**Computed values for films that contain nitrogen: mean nearest-neighbour distance and surface energy**

Calculated mean nearest-neighbour distance and surface energy are given for 15 films that contain nitrogen. The calculations were done with PBE in VASP 6.6.1.

```
crystal          crystal structure    film  mean nearest-neighbour distance (Å)  surface energy (J/m²)
YScN2(110)                  P4/mmm   9.5 Å                               2.2512                  0.899
Sc4InN5(010)                  Immm   9.1 Å                               2.2208                  1.037
Hf5CN4(001)                   I4/m   6.8 Å                               2.2145                  1.525
Ta2Nb3N5(100)                   C2  10.3 Å                               2.1474                  3.010
Sc4AlInN6(010)                Pmmn  14.2 Å                               2.1182                  2.463
Ti2NbN3(001)                  Immm  13.7 Å                               2.0998                  2.417
Hf2TiN3(10-10)               P-3m1   8.2 Å                               2.0858                  2.603
WMo3N2(100)                   Imm2   8.4 Å                               2.0801                  2.007
ScCu2IN2(100)                I-4m2   4.0 Å                               2.0631                  0.282
TiN(001)                 rock salt   8.5 Å                               2.0531                  1.296
TaVN2(11-20)                 P-6m2   4.3 Å                               2.0135                  2.960
Ta3N5(001)                    Cmcm  20.7 Å                               1.9849                  1.627
ScAlN2(11-20)                 R-3m   6.1 Å                               1.9381                  2.331
Sc2Al2InN5(110)               C2/m   5.9 Å                               1.9299                  1.713
GaAlN2(11-20)                 P3m1   6.3 Å                               1.8530                  1.884
```

In this table, no clear relation is seen between mean nearest-neighbour distance and surface energy. Of these crystals, 3 contain tantalum. Their mean surface energy is 2.532 J/m². For the others, it is 1.705 J/m².